Values for maximum shift of a host atom and defect formation energy of 8 copper interstitials come from MACE-MPA-0+D3(BJ) calculations run in MACE 0.3.16.

```
crystal     crystal structure                                                                     defect  max. shift of a host atom (Å)  defect formation energy (eV)
La3CuGeSe7               P6_3                                          Cu interstitial, cell of 25 atoms                           0.18                           0.8
HfO2                   P2_1/c                                          Cu interstitial, cell of 25 atoms                           0.24                           3.5
MgZnO2                   P3m1                                          Cu interstitial, cell of 33 atoms                           0.97                           3.5
GaSe                 P6_3/mmc                                          Cu interstitial, cell of 33 atoms                           0.09                           1.1
Rb2PtI6                 Fm-3m                                          Cu interstitial, cell of 37 atoms                           0.10                           0.6
SiO2                       C2                                          Cu interstitial, cell of 37 atoms                           0.20                           2.3
LiYS2                    R-3m                                          Cu interstitial, cell of 29 atoms                           0.29                           1.2
W2SeS3                   P3m1  Cu interstitial, +1% biaxial strain in the (0001) plane, cell of 25 atoms                           0.16                           0.6
```

- The Cu interstitial in MgZnO2 has the largest maximum shift of a host atom (0.97 Å), the Cu interstitial in GaSe the smallest (0.09 Å).
- Where the maximum shift of a host atom is larger, the defect formation energy is mostly higher as well.
- An exception: the Cu interstitial in W2SeS3 has a larger maximum shift of a host atom than the Cu interstitial in GaSe (0.16 Å, 0.09 Å), and still its defect formation energy is lower (0.6 eV, 1.1 eV).
- Mean maximum shift of a host atom: 0.47 Å for the 3 crystals that contain oxygen, 0.16 Å for the others.

Only neutral defects are considered, and their energies assume atoms are exchanged with the pure elements.